The table lists the effective electron mass, minimum direct gap and mean nearest-neighbour distance of 9 crystals of four elements, calculated with PBEsol in VASP. No calculation is needed for the mean atomic mass: the formula gives it.

```
crystal              electron mass (mₑ)  mean atomic mass (u)  minimum direct gap (eV)  mean nearest-neighbour distance (Å)
ZnIn2SnO6 (R3)                      0.2                 50.97                     1.21                               2.0579
SiGe2Sn3N8 (Pm)                     0.2                 45.82                     1.04                               1.8665
ZrSnPb2O6 (R3m)                     0.3                 72.03                     2.95                               2.1151
LuYGa2O6 (Imm2)                     0.4                 49.93                     3.74                               2.0105
Ba3Hf2SnO9 (P4/mmm)                 0.4                 68.78                     2.97                               2.2360
YSc3Al2N6 (Cm)                      0.7                 30.15                     2.50                               1.9913
LaYGa2O6 (I-42m)                    0.8                 46.33                     3.63                               2.0430
LaYV2O8 (I-4m2)                     1.2                 38.14                     2.98                               1.8228
ZrHfSiO6 (P3m1)                     1.4                 43.75                     2.39                               1.9938
```

In most pairs of crystals, the one with the higher mean atomic mass also has the larger mean nearest-neighbour distance. The trend fails for SiGe2Sn3N8 against YSc3Al2N6. With the higher mean atomic mass (45.82 u against 30.15 u), SiGe2Sn3N8 has the smaller mean nearest-neighbour distance (1.8665 Å against 1.9913 Å). Of all entries, Ba3Hf2SnO9 has the largest mean nearest-neighbour distance, at 2.2360 Å, while LaYV2O8 has the smallest, at 1.8228 Å.